**Data on Poisson's ratio, shear modulus and bulk modulus for crystals that contain zirconium**

Covered here: 8 crystals that contain zirconium, each with its Poisson's ratio, shear modulus and bulk modulus as calculated by PET-OMat-S in UPET 0.3.1.

```
crystal,Poisson's ratio,shear modulus (GPa),bulk modulus (GPa)
BaSc2Zr (P-6m2),0.360,11.39,37.0
ScZr5GaTe2 (Amm2),0.293,48.48,101.0
Zr3Ti3SiGe2 (P-62m),0.269,68.49,125.7
Zr2TiPdSi4 (Pm),0.335,50.54,136.1
ZrNi2PdSi4 (Pm),0.334,51.20,137.3
ZrNiSi2 (Pmn2_1),0.301,63.83,139.3
ZrCrN2 (P4/mmm),0.242,125.76,201.6
Zr7HfC8 (C2/m),0.212,156.68,220.2
```

At 0.360, the Poisson's ratio of BaSc2Zr is the highest listed. Zr7HfC8 sits at the other end with 0.212. In general, a higher shear modulus goes with a lower Poisson's ratio in this table. Consider ZrNi2PdSi4 and ScZr5GaTe2. Although the shear modulus of ZrNi2PdSi4 is higher (51.20 GPa against 48.48 GPa), its Poisson's ratio is higher: 0.334 against 0.293.